# Crystals of space group R3c: effective electron mass, lattice parameter c and mean nearest-neighbour distance

This table covers 6 crystals of space group R3c. For each of them it gives the effective electron mass, lattice parameter c and mean nearest-neighbour distance. The values come from AM05 calculations run in SIESTA.

| crystal | electron mass (mₑ) | c (Å) | mean nearest-neighbour distance (Å) |
|---|---|---|---|
| GaInO3 | 0.2 | 13.839 | 1.99 |
| AlInO3 | 0.3 | 13.260 | 1.94 |
| AlGaO3 | 0.3 | 13.189 | 1.89 |
| LuGaO3 | 0.4 | 13.636 | 2.00 |
| ZrCdO3 | 0.4 | 14.467 | 2.09 |
| ScGaO3 | 0.5 | 13.775 | 1.97 |

In most pairs of crystals, the one with the larger mean nearest-neighbour distance also has the larger lattice parameter c. Compare LuGaO3 with GaInO3. LuGaO3 has the larger mean nearest-neighbour distance of the two, 2.00 Å against 1.99 Å. Its lattice parameter c is still smaller, 13.636 Å against 13.839 Å. This pair is an exception. The largest mean nearest-neighbour distance in the table belongs to ZrCdO3, with 2.09 Å. The smallest belongs to AlGaO3, with 1.89 Å.